### Calculated densities of states near the Fermi level of crystals of two elements

This table covers 9 crystals of two elements. Its columns give the densities of states near the Fermi level, computed with vdW-DF2 using SIESTA. The geometries were fixed in advance. They had been relaxed with PBEsol. Keep in mind that the mean atomic mass is not computed. It is fixed by the formula.

| crystal | DOS within 0.2 eV of the Fermi level (states/eV per atom) | mean atomic mass (u) |
|---|---|---|
| Si7C (R3m) | 0.0 | 26 |
| Ge3Sn (P2_1/m) | 0.1 | 84 |
| Al4Ag (R-3m) | 0.3 | 43 |
| TaIr3 (Cu3Au type) | 0.4 | 189 |
| SrAl2 (cubic Laves) | 0.5 | 47 |
| YAl2 (cubic Laves) | 0.6 | 48 |
| Ni2B (I4/mcm) | 0.6 | 43 |
| ScAl2 (cubic Laves) | 0.6 | 33 |
| LaAl2 (cubic Laves) | 0.6 | 64 |

Group the crystals. The 5 that contain aluminium have a mean density of states near the Fermi level of 0.5 states/eV per atom. The remaining ones have a mean of 0.3 states/eV per atom. For these crystals, the mean atomic mass and the density of states near the Fermi level show no clear link.